Crystals that contain calcium: volume per atom, density, bulk modulus and Debye temperature

The table gives volume per atom, density, bulk modulus and Debye temperature of 10 crystals that contain calcium. These are calculated values, obtained with PET-OMAD-S in UPET.

```
crystal     structure  volume per atom (Å³)  density (g/cm³)  bulk modulus (GPa)  elastic Debye temperature (K)
Ca3CdHg2        P-3m1                26.004             6.75               38.05                         196.53
SrCa7           P-6m2                41.892             1.82               16.94                         197.79
CaIn2Sn        P4/mmm                25.093             6.43               44.79                         210.22
CaAl2Se4          I-4                25.319             3.84               26.65                         214.12
CaCl2            Pbcn                26.995             2.28               30.16                         234.58
SrCaCd4As4       C2/m                24.265             6.00               51.31                         251.06
CaZrIr4         F-43m                16.852            14.78              225.05                         318.17
Ca4Se3O         Pm-3m                22.835             3.76               55.75                         371.47
CaGa2P2      P6_3/mmc                20.542             3.90               66.48                         412.00
CaH2         fluorite                12.744             1.83               46.11                         598.49
```

The Debye temperature of CaH2 is the highest in the set (598.49 K). The Debye temperature of Ca3CdHg2 is the lowest (196.53 K). Crystals with a higher Debye temperature mostly have a smaller volume per atom. The trend fails for CaCl2 and CaIn2Sn. Of the two, CaCl2 has the higher Debye temperature, at 234.58 K against 210.22 K. Yet its volume per atom of 26.995 Å³ is larger than the 25.093 Å³ of CaIn2Sn. The Debye temperature of Ca3CdHg2 is 196.53 K, close to the 197.79 K of SrCa7. The volume per atom is not close: 26.004 Å³ for Ca3CdHg2, 41.892 Å³ for SrCa7.